# Table of change in volume per atom and distance to the site's neighbours for point defects in crystals that contain silicon

For 13 point defects in crystals that contain silicon, the change in volume per atom and distance to the site's neighbours were calculated with PET-MAD-S 1.6 in UPET and collected in the table below.

```
crystal     crystal structure                      defect  change in volume (%)  mean distance to neighbours (Å)
Si2GeC                   P3m1  Ga-doped, cell of 36 atoms                -0.203                           1.9787
NbSi5Ge3C3               P3m1                     16.7% N                 0.878                           1.9988
ZrSi5C6                    R3                     16.7% N                -0.164                           2.0055
SiGe2C                    R3m                     14.3% S                 5.576                           2.2033
CoAuSi2                Pmn2_1                    12.5% Cu                -1.493                           2.5468
LaRuSi                 P4/nmm  Ge-doped, cell of 24 atoms                 0.375                           2.5494
Si3Ge4C                    Pm                      25% Sb                 7.314                           2.5900
Pt3IrSi4                   Pm                    12.5% Ga                 0.948                           2.6370
TiSi                     Pnma                      25% Nb                 0.440                           2.6445
MoSiGe                   I4mm  Re-doped, cell of 27 atoms                -0.305                           2.6566
SiGe                       Cm                       4% Bi                 1.450                           2.6637
ZnSiSb2                   R3m  Sn-doped, cell of 52 atoms                 0.954                           2.8607
BaPtSi3                  I4mm  Ca-doped, cell of 25 atoms                -1.987                           3.3001
```

No crystal in the table exceeded Si3Ge4C with 25% Sb in change in volume per atom, which came to 7.314 %, and none fell below Ca-doped BaPtSi3, at -1.987 %. No clear relation between the distance to the site's neighbours and the change in volume per atom appeared in this table.